Here you find calculated elastic constant C44, elastic constant C11, formation energy and density for 11 crystals of space group R-3. The method is MACE-MPA-0, and the program is MACE 0.3.16. Some of these crystals are known only on paper. These calculations do not tell us which ones can be made.

```
crystal      C44 (GPa)  C11 (GPa)  formation energy (eV/atom)  density (g/cm³)
Ni6Pd               70      340.9                      0.0265            9.364
PdPt3Te8            27      100.3                     -0.3158            9.420
Mn5CuSe6            17       84.8                     -0.3737            5.716
CdSnS3               8      105.6                     -0.4067            4.792
ZnSnCl6             14       29.9                     -1.0198            3.268
TaSn2BiO6           47      102.2                     -1.8799            7.676
ScInBi2O6           38      200.7                     -1.9978            7.481
CaSnO3              52      229.8                     -2.4239            4.958
Ba2LaSbO6           49      178.3                     -2.7771            6.313
CaLa2SiO6           43      224.1                     -3.2810            5.833
La4ZrHf2O12         72      287.5                     -3.6515            7.519
```

Crystals with a higher elastic constant C44 tend to have a higher elastic constant C11 as well. Not all crystals follow it. PdPt3Te8 has a higher elastic constant C44 than CdSnS3, 27 GPa versus 8 GPa. Its elastic constant C11, however, is lower: 100.3 GPa versus 105.6 GPa. There is a further exception. TaSn2BiO6 has a higher elastic constant C44 than ScInBi2O6, 47 GPa against 38 GPa. Its elastic constant C11, however, is lower. The values are 102.2 GPa for TaSn2BiO6 and 200.7 GPa for ScInBi2O6.